## Maximum atomic spin moments across crystals that contain cobalt

The rows hold 9 crystals that contain cobalt. Their maximum atomic spin moments are calculated values, obtained with PBEsol in VASP 6.6.1. PBE was used for the relaxation that preceded these calculations. Mean atomic mass comes from the formula alone, not from the calculations.

```
crystal       structure  mean atomic mass (u)  max. spin moment of an atom (μB)
MnFeCo             I4mm                  56.6                               1.8
Al6CoPt5           Cmmm                  99.7                               0.7
GaCo2Sn          P4/mmm                  76.6                               0.7
MgZn2Cd2CoO6         Cm                  44.6                               2.6
MnCoNiPt         P4/mmm                  91.9                               3.1
Fe7Co4Pt3        P4/mmm                  86.6                               3.0
Nb3AlCo8            R3m                  64.8                               0.2
HfCo2WO8           Amm2                  50.7                               2.9
MnCoO3              R-3                  32.4                               2.6
```

No clear link between mean atomic mass and maximum atomic spin moment appears here.